### Densities of states near the Fermi level of crystals of three elements

Below are 12 crystals of three elements. Their densities of states near the Fermi level were calculated with PBEsol. The program was PySCF. The mean atomic mass comes from the formula alone. No calculation was needed for it.

```
crystal                DOS within 0.2 eV of the Fermi level (states/eV per atom)  mean atomic mass (u)
HfCoBi (half-Heusler)                                                        1.1                 148.8
Fe2TeSe (P-6m2)                                                              1.0                  79.6
AlCuIr2 (P3m1)                                                               0.8                 118.7
LiHfPd2 (Heusler)                                                            0.6                  99.6
ZrCo3B2 (P6/mmm)                                                             0.5                  48.3
LaPd2Si2 (I4/mmm)                                                            0.5                  81.6
NbCrC (P3m1)                                                                 0.5                  52.3
Al2PtRh (P4/mmm)                                                             0.4                  88.0
GePb2C (P3m1)                                                                0.3                 124.8
Hf3TiN4 (P-6m2)                                                              0.3                  79.9
InAuTe2 (P3m1)                                                               0.2                 141.7
NbAlRu2 (Heusler)                                                            0.1                  80.5
```

Sort the crystals by density of states near the Fermi level. The mean atomic mass then follows no clear trend. HfCoBi has the highest density of states near the Fermi level, with 1.1 states/eV per atom. NbAlRu2 has the lowest, with 0.1 states/eV per atom.